The mean nearest-neighbour distance and maximum zone-centre phonon frequency without LO shift given here for 11 crystals of four elements were obtained by calculation, with MACE-MPA-0 as the method and MACE 0.3.16 as the code.

```
crystal	mean nearest-neighbour distance (Å)	max. phonon at Γ, no LO shift (cm⁻¹)
TaSi2AsO8 (I-4m2)	1.73	942
Lu2ScAlO6 (I4/m)	1.98	798
BaY2HfO6 (R32)	2.14	652
Ti2TaNbO8 (C2/m)	2.01	611
Ti2NbMoC4 (Cmm2)	2.21	544
AlCdS2Cl (P2/m)	2.47	422
NaLiMn4S8 (F-43m)	2.38	380
ZrPtP2Cl2 (P2/m)	2.42	349
CuIr2P2I2 (F-43m)	2.39	335
Mg6CdTe5Se2 (R3m)	2.73	283
TiFe2Co2Ni7 (P-4m2)	2.49	265
```

As a broad tendency, the crystals with a larger mean nearest-neighbour distance are the ones with a lower maximum zone-centre phonon frequency without LO shift, though not in every case. Not every pair fits the tendency. The mean nearest-neighbour distance of AlCdS2Cl (2.47 Å) is larger than that of CuIr2P2I2 (2.39 Å), but the maximum zone-centre phonon frequency without LO shift of AlCdS2Cl, 422 cm⁻¹, is higher than the 335 cm⁻¹ found for CuIr2P2I2. The 4 crystals that contain oxygen have a mean maximum zone-centre phonon frequency without LO shift of 751 cm⁻¹, while the remaining crystals average 368 cm⁻¹.